For 7 crystals that contain strontium, the volume per atom, density of states near the Fermi level and band gap were calculated with RPBE. The program used was VASP 6.6.1. The table below shows the results.

\begin{tabular}{lrrrr}
\hline
crystal & structure & volume per atom (Å³) & DOS within 0.2 eV of the Fermi level (states/eV per atom) & band gap (eV) \\
\hline
Sr2CuWSe6 & Fm-3m & 26.160 & 0.66 & 0.00 \\
SrSi2 & P6/mmm & 23.822 & 0.61 & 0.00 \\
Sr2CuWS6 & Fm-3m & 22.484 & 0.52 & 0.00 \\
SrNi2As2 & I4/mmm & 19.096 & 0.67 & 0.00 \\
SrB2 & P6/mmm & 14.364 & 0.49 & 0.00 \\
Sr2CuWO6 & Fm-3m & 13.246 & 0.40 & 0.00 \\
SrFeCO2 & P4/mmm & 12.420 & 0.34 & 0.00 \\
\hline
\end{tabular}

Crystals with a larger volume per atom mostly have a higher density of states near the Fermi level as well. This is a tendency, not a strict rule. SrSi2 and SrNi2As2 do not follow this tendency. SrSi2 has the larger volume per atom (23.822 Å³ against 19.096 Å³), but its density of states near the Fermi level is lower (0.61 states/eV per atom against 0.67 states/eV per atom).

Among these crystals, the volume per atom ranges from 12.420 Å³ for SrFeCO2 to 26.160 Å³ for Sr2CuWSe6. The series Sr2CuWO6 13.246 Å³, Sr2CuWS6 22.484 Å³, Sr2CuWSe6 26.160 Å³ differs in one element only, which moves down a group of the periodic table. Along the series the volume per atom increases at every step. Measured band gaps are usually larger than those calculated with RPBE.